Calculated maximum shift of a host atom, outward shift of the neighbours and defect formation energy for point defects in crystals that contain phosphorus

This table covers 9 point defects in crystals that contain phosphorus. It shows maximum shift of a host atom, outward shift of the neighbours and defect formation energy. These were computed with PBE, using VASP 6.6.1.

```
crystal,crystal structure,defect,max. shift of a host atom (Å),mean outward shift of neighbours (Å),defect formation energy (eV)
AlGa5As2P4,P3m1,"Ga-on-P antisite (site 4 of 4), cell of 36 atoms",0.09,0.07,1.419
Al3GaSb2P2,P-4m2,"P-on-Al antisite (next to 2 P and 2 Sb), cell of 32 atoms",0.09,0.04,2.078
AlGaInP3,P3m1,"Ga vacancy (site 1 of 2), cell of 35 atoms",0.09,-0.04,4.274
Al2SbP,P-4m2,"Al-on-Sb antisite, cell of 32 atoms",0.18,-0.06,2.267
AlIn3SbP3,Amm2,"Al-on-Sb antisite, cell of 32 atoms",0.17,-0.07,2.177
Ga4As3P,I-42m,"As vacancy (site 2 of 2), cell of 31 atoms",0.53,-0.10,3.004
AlGaIn2P4,R3m,"P vacancy (next to 1 Ga and 3 In), cell of 31 atoms",0.26,-0.14,2.213
Al8As5P3,Cm,"As vacancy (site 1 of 5), cell of 31 atoms",0.47,-0.20,3.801
GaB3P4,P-43m,"Ga vacancy, cell of 31 atoms",0.20,-0.20,2.579
```

As a rule, a larger maximum shift of a host atom comes with a smaller outward shift of the neighbours. The rule is not strict. The tendency does not hold for the As vacancy in Ga4As3P and the Ga vacancy in GaB3P4. The maximum shift of a host atom is 0.53 Å for the As vacancy in Ga4As3P and 0.20 Å for the Ga vacancy in GaB3P4. The outward shift of the neighbours is -0.10 Å for the As vacancy in Ga4As3P and -0.20 Å for the Ga vacancy in GaB3P4, so larger for the As vacancy in Ga4As3P.

Defect energies are given for neutral defects, with atoms taken from or added to the pure elements.